Point defects in crystals that contain magnesium and their substitution energy and maximum gap near the Fermi level

Listed here are 9 point defects in crystals that contain magnesium together with their substitution energy and maximum gap near the Fermi level, each value having been calculated at the PBEsol level in VASP 6.6.1.

| crystal | crystal structure | defect | substitution energy (eV) | max. gap near the Fermi level (eV) |
|---|---|---|---|---|
| MgO2 | Pa-3 | Be-doped, cell of 48 atoms | 1.4 | 3.8 |
| Mg3ZnO4 | R-3m | H-doped, cell of 32 atoms | 6.2 | 3.5 |
| Mg4ZnO5 | R-3m | F-doped, cell of 40 atoms | 1.4 | 2.7 |
| MgZnO2 | R-3m | Ga-doped, cell of 28 atoms | 1.2 | 2.3 |
| MgTe | wurtzite | As-doped, cell of 36 atoms | 2.1 | 2.3 |
| MgZn2O3 | Cm | Li-doped, cell of 36 atoms | 0.8 | 1.8 |
| MgZn3O4 | Cm | Ga-doped, −2.4% biaxial strain in the (11-20) plane, cell of 32 atoms | -0.1 | 0.8 |
| MgCdHgS3 | P3m1 | In-doped, cell of 24 atoms | -0.2 | 0.8 |
| MgZnCd2O4 | P3m1 | La-doped, cell of 32 atoms | -1.5 | 0.2 |

Of all the entries, Be-doped MgO2 shows the largest maximum gap near the Fermi level (3.8 eV) and La-doped MgZnCd2O4 the smallest (0.2 eV). As a rule, those crystals whose substitution energy is higher also have a maximum gap near the Fermi level that is larger. Not every crystal fits. As-doped MgTe has a higher substitution energy than Be-doped MgO2 (2.1 eV against 1.4 eV), but a smaller maximum gap near the Fermi level (2.3 eV against 3.8 eV). The defects are neutral, and their energies refer to atoms exchanged with the pure elements.